Computed shear modulus, elastic constant C11 and elastic constant C12 for a set of crystals of two elements

Below are 9 crystals of two elements. For each one, SIESTA 5.4.2 calculations at the vdW-DF level give the shear modulus, elastic constant C11 and elastic constant C12 shown.

\begin{tabular}{lrrrr}
\hline
crystal & structure & shear modulus (GPa) & C11 (GPa) & C12 (GPa) \\
\hline
TaCo3 & Cu3Au type & 120.92 & 346.68 & 180.02 \\
Co3Mo & Cu3Au type & 129.10 & 367.44 & 179.14 \\
Si3N4 & P6\_3/m & 121.70 & 387.47 & 170.00 \\
ZnO & zinc blende & 49.11 & 173.49 & 122.22 \\
ZnCu & CsCl type & 31.27 & 97.43 & 78.00 \\
OsS2 & Pa-3 & 124.54 & 393.11 & 51.27 \\
LiAg & CsCl type & 19.30 & 57.48 & 40.99 \\
Mg2Si & antifluorite & 45.50 & 114.57 & 21.68 \\
LiMg & CsCl type & 18.20 & 35.37 & 20.23 \\
\hline
\end{tabular}

The shear modulus ranges from 18.20 GPa for LiMg up to 129.10 GPa for Co3Mo. Sort the table by elastic constant C11, and the shear modulus mostly increases along with it. Si3N4 does not fit this tendency: its elastic constant C11 is higher than that of Co3Mo (387.47 GPa against 367.44 GPa), yet its shear modulus is lower, 121.70 GPa against 129.10 GPa.